The table below lists the lattice parameter a and density of 10 crystals of space group I4/mmm that contain carbon, calculated with PBE in CP2K 2026.2. The column for the mean atomic mass requires no calculation, as it is given by the formula of each crystal. The volumes obtained with PBE generally lie slightly above the measured values, and the densities therefore slightly below.

| crystal | a (Å) | mean atomic mass (u) | density (g/cm³) |
|---|---|---|---|
| SrC2 | 4.1371 | 37.2 | 3.2 |
| BaC2 | 4.4240 | 53.8 | 3.8 |
| YC2 | 3.6844 | 37.6 | 4.5 |
| Ga2BC2 | 3.3288 | 34.9 | 5.1 |
| Ti2VCN2 | 2.9764 | 31.1 | 5.5 |
| LaCo2C2 | 3.3867 | 56.2 | 7.6 |
| Hf3Nb2C5 | 3.2413 | 78.1 | 10.8 |
| ZrHf2CN2 | 3.2301 | 81.4 | 11.2 |
| Ta2VC3 | 3.0981 | 74.8 | 11.8 |
| Ta4NbC5 | 3.1590 | 87.7 | 13.1 |

We can see a general tendency here: where the lattice parameter a is larger, the density is mostly lower. Looking closely, ZrHf2CN2 and Ti2VCN2 do not fit the pattern. The lattice parameter a is 3.2301 Å for ZrHf2CN2 and 2.9764 Å for Ti2VCN2, while the density is 11.2 g/cm³ for ZrHf2CN2 and 5.5 g/cm³ for Ti2VCN2, so the density of ZrHf2CN2 is higher. Of the crystals in the table, BaC2 has the largest lattice parameter a, 4.4240 Å, and Ti2VCN2 the smallest, 2.9764 Å.